**Table of density of states near the Fermi level, minimum optical phonon frequency and maximum zone-centre phonon frequency without LO shift for crystals of space group P4/mmm**

Calculated density of states near the Fermi level, minimum optical phonon frequency and maximum zone-centre phonon frequency without LO shift (method HSE06, code unnamed) are tabulated for 15 crystals of space group P4/mmm. The mean atomic mass is not a result of the calculations. It follows from the formula.

| crystal | DOS within 0.2 eV of the Fermi level (states/eV per atom) | mean atomic mass (u) | min. optical phonon at Γ (cm⁻¹) | max. phonon at Γ, no LO shift (cm⁻¹) |
|---|---|---|---|---|
| CdSnS2 | 0.128 | 73.81 | -32 | 181 |
| Al2CuPt3 | 0.224 | 117.12 | 68 | 320 |
| NbAl5Rh4 | 0.227 | 63.95 | 79 | 417 |
| Ti5Ir3 | 0.281 | 102.00 | 77 | 365 |
| HfTi2NbN4 | 0.300 | 52.89 | 116 | 638 |
| TiAl5Ir | 0.302 | 53.57 | 140 | 370 |
| InPd2Sn | 0.309 | 111.59 | 20 | 171 |
| NiAuSn4 | 0.351 | 121.75 | 49 | 163 |
| ZrNbN2 | 0.367 | 53.04 | 138 | 537 |
| BaNaTi2O6 | 0.370 | 35.20 | -143 | 711 |
| Ti5Ru3 | 0.501 | 67.82 | 89 | 362 |
| Ti5Cu3 | 0.509 | 53.75 | 85 | 309 |
| TaNb2Mo3 | 0.583 | 109.10 | 66 | 261 |
| Nb3Co2Cu | 0.646 | 76.69 | 85 | 238 |
| NbV3 | 1.364 | 61.43 | -34 | 257 |

No systematic dependence of the density of states near the Fermi level on the maximum zone-centre phonon frequency without LO shift is apparent. The maximum zone-centre phonon frequency without LO shift of TaNb2Mo3 (261 cm⁻¹) is close to that of NbV3 (257 cm⁻¹). Their densities of states near the Fermi level, 0.583 states/eV per atom and 1.364 states/eV per atom, are not.

Phonon table: negative frequencies are imaginary and show that the structure is not stable in this form.